The following table contains the outward shift of the neighbours, defect formation energy and maximum shift of a host atom of 16 point defects in crystals that contain aluminium. All values are calculated, using PET-MAD-S 1.6 in UPET.

| crystal | crystal structure | defect | mean outward shift of neighbours (Å) | defect formation energy (eV) | max. shift of a host atom (Å) |
|---|---|---|---|---|---|
| Al4Ga4Sb5As3 | Cm | As-on-Al antisite (site 1 of 4), cell of 32 atoms | 0.1 | 1.7 | 0.11 |
| LaAlRu | Imma | Al-on-Ru antisite, +2.25% biaxial strain in the (001) plane, cell of 24 atoms | 0.1 | 0.4 | 0.28 |
| TiTaAlC | P6_3mc | Ta-on-Ti antisite, cell of 32 atoms | 0.0 | 0.5 | 0.02 |
| Al6Ag | C2/m | Ag-on-Al antisite (next to 3 Ag and 9 Al), cell of 28 atoms | 0.0 | −0.1 | 0.04 |
| TaNbAl6 | Cmmm | Ta-on-Al antisite (site 2 of 3), cell of 32 atoms | 0.0 | 1.3 | 0.04 |
| AlCu3Ag3Sn | Pm | Al vacancy, cell of 31 atoms | 0.0 | 1.6 | 0.11 |
| AlGa3Sb4 | Cm | Ga-on-Al antisite (site 1 of 2), cell of 32 atoms | 0.0 | 0.0 | 0.01 |
| AlGa3As2P2 | R3m | P-on-Ga antisite (next to 3 As and 1 P), cell of 32 atoms | 0.0 | 2.3 | 0.08 |
| AlGa3AsN3 | P3m1 | Ga-on-As antisite, cell of 32 atoms | 0.0 | 0.0 | 0.16 |
| Al4CoIr | P4/mmm | Ir vacancy, cell of 23 atoms | 0.0 | 3.2 | 0.09 |
| ZnAl2 | P-3m1 | Zn vacancy, cell of 23 atoms | 0.0 | 0.4 | 0.08 |
| Al3Cu | C2/m | Cu-on-Al antisite (next to 9 Al and 3 Cu), cell of 48 atoms | 0.0 | −0.3 | 0.12 |
| Al5Co2 | P6_3/mmc | Al vacancy (next to 6 Al and 6 Co), cell of 27 atoms | −0.1 | 2.1 | 0.16 |
| Al7Cu | Pmmm | Al vacancy (site 1 of 4), cell of 31 atoms | −0.1 | 0.7 | 0.48 |
| Al6As5P | Cm | As vacancy (site 3 of 5), cell of 23 atoms | −0.1 | 4.1 | 0.53 |
| AlGaInSb2As | Pm | As-on-Sb antisite (site 2 of 4), cell of 24 atoms | −0.1 | −0.4 | 0.14 |

The defect formation energy ranges from −0.4 eV for the As-on-Sb antisite in AlGaInSb2As to 4.1 eV for the As vacancy in Al6As5P. Comparing the defect formation energy with the maximum shift of a host atom across the table reveals no clear pattern.

Only neutral defects are considered, and the pure elements serve as the reservoir for the atoms exchanged.